This table holds density, lattice parameter a, density of states near the Fermi level and Fermi velocity of 7 crystals of space group Pmmm, all worked out by calculation in SIESTA 5.4.2 with RPBE.

| crystal | density (g/cm³) | a (Å) | DOS within 0.2 eV of the Fermi level (states/eV per atom) | mean Fermi velocity (×10⁵ m/s) |
|---|---|---|---|---|
| TiTaPtRu | 13.567 | 3.717 | 1.028 | 4.07 |
| TaCoIrRu | 15.479 | 3.810 | 0.895 | 3.70 |
| NbCoIrRu | 12.943 | 3.811 | 0.887 | 3.85 |
| ZrNbSi2 | 5.771 | 3.764 | 0.580 | 5.15 |
| CoIrRuW | 16.054 | 3.766 | 0.579 | 4.35 |
| ZrTaSi2 | 7.907 | 3.766 | 0.523 | 5.72 |
| AlInBi2 | 7.838 | 3.443 | 0.452 | 9.62 |

On the whole, the lattice parameter a is smaller where the Fermi velocity is higher. Not every pair follows the tendency. ZrTaSi2 has a higher Fermi velocity than TiTaPtRu (5.72 ×10⁵ m/s and 4.07 ×10⁵ m/s), but its lattice parameter a is larger (3.766 Å and 3.717 Å). The smallest lattice parameter a is that of AlInBi2, 3.443 Å. The largest is that of NbCoIrRu, 3.811 Å.